**The longitudinal speed of sound, estimated Vickers hardness, lattice parameter a and transverse speed of sound of crystals of space group P31m that contain tin as calculated**

For 8 crystals of space group P31m that contain tin, the following table gives the longitudinal speed of sound, estimated Vickers hardness, lattice parameter a and transverse speed of sound. These values come from calculations with MACE-MPA-0, carried out in MACE.

| crystal | longitudinal speed of sound (km/s) | estimated Vickers hardness (GPa) | a (Å) | transverse speed of sound (km/s) |
|---|---|---|---|---|
| SiGe8Sn3 | 4.5 | 5 | 7.195 | 2.46 |
| Si5Ge4Sn3 | 5.0 | 5 | 7.102 | 2.69 |
| Si8GeSn3 | 5.5 | 5 | 7.040 | 2.95 |
| Si9GeSn2 | 6.1 | 6 | 6.922 | 3.36 |
| Si9Ge2Sn | 6.7 | 7 | 6.829 | 3.78 |
| GeSn6C5 | 5.1 | 6 | 6.425 | 2.58 |
| SiSn5C6 | 5.9 | 9 | 6.058 | 3.09 |
| Si5SnC6 | 9.6 | 20 | 5.514 | 5.81 |

A general trend links the two properties, in that a higher estimated Vickers hardness usually comes with a smaller lattice parameter a. A counterexample is provided by Si9Ge2Sn, whose estimated Vickers hardness of 7 GPa is higher than the 6 GPa of GeSn6C5, while its lattice parameter a (6.829 Å) is nevertheless larger than the 6.425 Å of GeSn6C5. Averaged over the 3 crystals that contain carbon, the lattice parameter a comes to 5.999 Å. The remaining crystals give a mean of 7.018 Å.